Calculated lattice parameter a and bulk modulus for crystals of space group P-4m2

We calculated the lattice parameter a and bulk modulus of 12 crystals of space group P-4m2 with Stillinger-Weber, using LAMMPS 22 Jul 2025. The table collects the results.

\begin{tabular}{lrr}
\hline
crystal & a (Å) & bulk modulus (GPa) \\
\hline
Zn2TeS & 4.08 & 89.08 \\
Zn2TeSe & 4.15 & 75.15 \\
ZnHgTeS & 4.15 & 67.23 \\
Hg6SeS5 & 4.17 & 65.27 \\
CdHgS2 & 4.13 & 64.67 \\
Zn6Te5S & 4.22 & 61.90 \\
Zn3HgSe4 & 4.07 & 60.52 \\
Cd2TeS & 4.32 & 48.93 \\
ZnCdTe2 & 4.45 & 47.59 \\
Cd2TeSe & 4.42 & 47.40 \\
Hg2TeSe & 4.43 & 46.44 \\
Hg4Te3Se & 4.50 & 44.39 \\
\hline
\end{tabular}

The bulk modulus ranges from 44.39 GPa for Hg4Te3Se up to 89.08 GPa for Zn2TeS. Crystals with a higher bulk modulus mostly have a smaller lattice parameter a. Compare Zn2TeSe and Zn3HgSe4. The bulk modulus of Zn2TeSe is higher, 75.15 GPa against 60.52 GPa, but its lattice parameter a is larger: 4.15 Å against 4.07 Å. Mean bulk modulus: 66.91 GPa for the 6 crystals that contain zinc, 52.85 GPa for all others. Down one group of the periodic table: Zn2TeSe 75.15 GPa, Cd2TeSe 47.40 GPa, Hg2TeSe 46.44 GPa. The bulk modulus goes down at each step.